Calculations with r2SCAN in VASP were carried out for 8 films with (111) faces. The table gives the resulting density of states near the Fermi level and work function. Prior to these calculations, all structures were relaxed with PBEsol.

```
crystal      crystal structure                    film  DOS within 0.2 eV of the Fermi level (states/eV per atom)  work function (eV)
Nb(111)                    bcc                   8.5 Å                                                      1.256                 3.7
Ta(111)                    bcc                  13.3 Å                                                      1.248                 3.7
Ta2Nb7(111)                  –  8 Å, Ta at the surface                                                      1.218                 3.8
Nb7Ag2(111)                  –  8 Å, Ag at the surface                                                      0.940                 4.1
HfAl3(111)          Cu3Au type                  21.1 Å                                                      0.373                 4.4
W(111)                   Pm-3n                   8.4 Å                                                      0.823                 4.4
NiSi2(111)            fluorite                  18.7 Å                                                      0.285                 4.7
Fe3Ni(111)          Cu3Au type                   4.0 Å                                                      0.881                 4.8
```

The highest density of states near the Fermi level in the table belongs to Nb(111) (1.256 states/eV per atom), the lowest to NiSi2(111) (0.285 states/eV per atom). In general, the work function is smaller where the density of states near the Fermi level is higher, with some exceptions. One departure from the trend concerns Fe3Ni(111) and HfAl3(111). With a density of states near the Fermi level of 0.881 states/eV per atom, Fe3Ni(111) lies above HfAl3(111) at 0.373 states/eV per atom, but its work function, 4.8 eV, is larger than that of HfAl3(111), 4.4 eV.